Below are the effective hole mass, effective electron mass and minimum optical phonon frequency of 9 crystals of four elements. Each value was computed with r2SCAN in the unnamed code.

| crystal | structure | hole mass (mₑ) | electron mass (mₑ) | min. optical phonon at Γ (cm⁻¹) |
|---|---|---|---|---|
| Al3AuAs2Se2 | P-4m2 | 0.355 | 0.13 | -30.6 |
| SrHfAl2O6 | I-42m | 1.013 | 1.11 | -236.5 |
| Al3Ga2InN6 | P3m1 | 0.791 | 0.27 | 70.0 |
| Ga3CuP2Se2 | P-4m2 | 0.316 | 0.11 | 60.5 |
| Al2CuAsS2 | I-4m2 | 0.588 | 0.33 | 80.6 |
| Al2Ga3InAs6 | P31m | 0.179 | 0.08 | 59.2 |
| LiCSN | R3m | 1.399 | 1.23 | 96.8 |
| Ba2HfTiS6 | Fm-3m | 0.580 | 0.25 | -86.8 |
| Mg2PbTe2Se | Cm | 0.770 | 0.59 | 13.9 |

In this set of crystals, effective hole mass and minimum optical phonon frequency appear to be unrelated.

Frequencies listed as negative are imaginary. Their presence means that the structure, as given, is not stable.